**Calculated shear moduli for crystals that contain silver**

The following shear moduli of 17 crystals that contain silver were calculated with MACE at the MACE-MPA-0 level. The mean atomic mass needs no calculation of the crystal and is derived from the formula alone.

| crystal | structure | shear modulus (GPa) | mean atomic mass (u) |
|---|---|---|---|
| AgAuPb4 | I422 | 10.2 | 188.9 |
| AgIrW2 | Pmm2 | 82.7 | 166.9 |
| InAgBi2 | P-6m2 | 9.1 | 160.2 |
| In3Ag3Sb2 | Pmm2 | 9.0 | 113.9 |
| AgPd3 | Cu3Au type | 43.1 | 106.8 |
| AgMo5 | P2/m | 73.1 | 97.9 |
| Ag2ICl | R-3m | 5.7 | 94.5 |
| CeCuAgGe2 | I-4m2 | 42.0 | 91.4 |
| LiAg2Sn | P4_2/mmc | 13.9 | 85.3 |
| Co2AgMo | P4/mmm | 70.5 | 80.4 |
| SrAg4PbO4 | C2 | 11.1 | 79.0 |
| Ga2Fe3Ag3 | Pmmm | 38.6 | 78.8 |
| Cu5Ag | P4/mmm | 41.3 | 70.9 |
| LiInAg6O4 | R-3m | 3.2 | 69.4 |
| CrAgWS4 | P2/m | 13.6 | 67.4 |
| Al4Ag3 | C2/m | 26.5 | 61.6 |
| Na3Al2AgB2S8 | C2 | 20.7 | 31.8 |

The shear modulus ranges from 3.2 GPa for LiInAg6O4 to 82.7 GPa for AgIrW2. In this set, mean atomic masses and shear moduli vary without any clear connection. With mean atomic masses of 80.4 u and 79.0 u, Co2AgMo and SrAg4PbO4 are almost alike in mean atomic mass, yet their shear moduli differ clearly: 70.5 GPa against 11.1 GPa.